# Outward shift of the neighbours, maximum shift of a host atom and defect formation energy across point defects in crystals that contain silicon

We calculated the outward shift of the neighbours, maximum shift of a host atom and defect formation energy of 11 point defects in crystals that contain silicon. The method was MACE-MPA-0, and the runs were done in MACE.

| crystal | crystal structure | defect | mean outward shift of neighbours (Å) | max. shift of a host atom (Å) | defect formation energy (eV) |
|---|---|---|---|---|---|
| ThIrSi3 | I4mm | Si-on-Ir antisite, −2% biaxial strain in the (001) plane, cell of 25 atoms | 0.0 | 0.161 | 3.9 |
| Si4Ge3Sn3 | R3m | Sn-on-Ge antisite (next to 1 Si and 3 Sn), cell of 30 atoms | 0.1 | 0.176 | 0.4 |
| NiPtSi | I-4m2 | Ni-on-Si antisite, cell of 24 atoms | 0.0 | 0.047 | 2.5 |
| Si2GeC | R3m | Ge vacancy, cell of 27 atoms | -0.3 | 0.471 | -1.4 |
| NiMoSi | half-Heusler | Ni vacancy, cell of 23 atoms | -0.3 | 0.550 | -0.3 |
| Co3PdSi8 | Cmmm | Si vacancy (next to 4 Co and 6 Si), cell of 23 atoms | 0.0 | 0.244 | 1.7 |
| TiNbSi4 | F222 | Si-on-Nb antisite, cell of 36 atoms | 0.0 | 0.092 | 3.8 |
| Zr2HfSiO8 | I-4 | Si-on-Zr antisite (8-fold site), cell of 24 atoms | -0.1 | 0.975 | 6.0 |
| Si6GeC5 | Pmm2 | C vacancy (site 1 of 3), cell of 47 atoms | -0.1 | 0.294 | 2.6 |
| MoSi4C5 | P3m1 | C-on-Si antisite (site 2 of 4), cell of 40 atoms | -0.2 | 0.228 | 3.9 |
| SiC | P6_3mc | C-on-Si antisite (site 2 of 2), cell of 32 atoms | -0.2 | 0.213 | 4.6 |

The Si-on-Zr antisite in Zr2HfSiO8 has the largest maximum shift of a host atom here, 0.975 Å. The Ni-on-Si antisite in NiPtSi has the smallest, 0.047 Å. Now compare the maximum shift of a host atom with the outward shift of the neighbours. Crystals whose maximum shift of a host atom is larger mostly have a smaller outward shift of the neighbours. This is a tendency, not a strict rule. The Sn-on-Ge antisite in Si4Ge3Sn3 and the Ni-on-Si antisite in NiPtSi break the pattern. The maximum shift of a host atom of the Sn-on-Ge antisite in Si4Ge3Sn3 is larger: 0.176 Å against 0.047 Å. But its outward shift of the neighbours is larger: 0.1 Å against 0.0 Å. These are neutral defects. Their energies count atoms as exchanged with the pure elements.